**Formation energy, volume per atom and density for a set of crystals of space group R3m**

The formation energy, volume per atom and density of 15 crystals of space group R3m are listed below. They were computed with GPAW 26.7.0, using PBEsol. The mean atomic mass depends only on the formula, not on the calculations.

```
crystal     formation energy (eV/atom)  mean atomic mass (u)  volume per atom (Å³)  density (g/cm³)
Ti2GeSnO8                      -2.1984                    35                  24.6             2.33
Ti4SeS7                        -1.3178                    41                  18.8             3.63
CoNiSi3Ge                      -0.4320                    46                  13.3             5.72
Ca4SiGe7                       -0.4964                    58                  23.3             4.13
Sn4SeS7                        -0.4376                    65                  23.5             4.59
MgCdSe2                        -0.8873                    74                  27.1             4.52
TiTa2Co9                       -0.2730                    78                  11.4            11.36
Li4HgRh2Pb                     -0.2667                    80                  15.7             8.50
Y2Pd2SiTe                      -1.0163                    91                  21.9             6.91
Ge2PbC                          0.6820                    91                  20.6             7.33
SnPbSeS                        -0.4923                   109                  25.9             7.02
BiSe3                           0.0716                   111                  24.6             7.52
AgBiTeSe                       -0.0725                   131                  31.8             6.83
Sc2GaPt8Sb                     -0.5862                   154                  17.4            14.68
Bi3Sb5                          0.0034                   154                  31.7             8.09
```

The table shows a link between the two properties. A higher density mostly comes with a higher mean atomic mass. TiTa2Co9 does not fit the pattern when set beside AgBiTeSe. Its density is higher (11.36 g/cm³ against 6.83 g/cm³). Its mean atomic mass is lower (78 u against 131 u). AgBiTeSe has the heavier atoms, yet it is the less dense of the two. The reason is the volume per atom, 31.8 Å³ for AgBiTeSe and 11.4 Å³ for TiTa2Co9. The extra room more than makes up for the extra mass. The same holds for Li4HgRh2Pb and SnPbSeS. The density of Li4HgRh2Pb is 8.50 g/cm³, and that of SnPbSeS is 7.02 g/cm³. So Li4HgRh2Pb has the higher density. But the mean atomic mass of Li4HgRh2Pb is lower, with 80 u against 109 u. The lower density of SnPbSeS comes from the room its atoms take up. The volume per atom is 25.9 Å³, against 15.7 Å³ for Li4HgRh2Pb. The heavier atoms of SnPbSeS do not offset this. Among the crystals, 3 contain tin. Their mean density is 4.65 g/cm³, against 7.43 g/cm³ for the rest.